This table covers 12 crystals of two elements. For each of them it gives the c-axis product of resistivity and mean free path and c-axis Drude plasma energy. The values come from PBE calculations run in VASP. The geometries come from a prior relaxation with PBEsol.

| crystal | structure | c-axis product of resistivity and mean free path (×10⁻¹⁶ Ω m²) | c-axis Drude plasma energy (eV) |
|---|---|---|---|
| CuPt | R-3m | 14.8 | 4.973 |
| NbB2 | P6/mmm | 5.8 | 8.757 |
| InAg2 | R-3m | 9.9 | 8.283 |
| TiB2 | P6/mmm | 27.4 | 3.396 |
| TaB2 | P6/mmm | 5.5 | 9.459 |
| PtRh | P-3m1 | 5.6 | 6.527 |
| Ag2Au | R-3m | 11.1 | 7.835 |
| HfB2 | P6/mmm | 23.1 | 4.575 |
| WSi2 | I4/mmm | 40.9 | 2.988 |
| RhRu | P-3m1 | 6.3 | 6.551 |
| ZrB2 | P6/mmm | 24.7 | 4.293 |
| MoSi2 | I4/mmm | 43.3 | 2.713 |

Where the c-axis product of resistivity and mean free path is larger, the c-axis Drude plasma energy is mostly lower. InAg2 and PtRh go against this tendency. InAg2 has the larger c-axis product of resistivity and mean free path, 9.9 ×10⁻¹⁶ Ω m² against 5.6 ×10⁻¹⁶ Ω m². Yet its c-axis Drude plasma energy is higher, 8.283 eV against 6.527 eV. The series TiB2 27.4 ×10⁻¹⁶ Ω m², ZrB2 24.7 ×10⁻¹⁶ Ω m², HfB2 23.1 ×10⁻¹⁶ Ω m² follows one group of the periodic table downward. Each step lowers the c-axis product of resistivity and mean free path. The largest c-axis product of resistivity and mean free path in the table belongs to MoSi2, with 43.3 ×10⁻¹⁶ Ω m². The smallest belongs to TaB2, with 5.5 ×10⁻¹⁶ Ω m².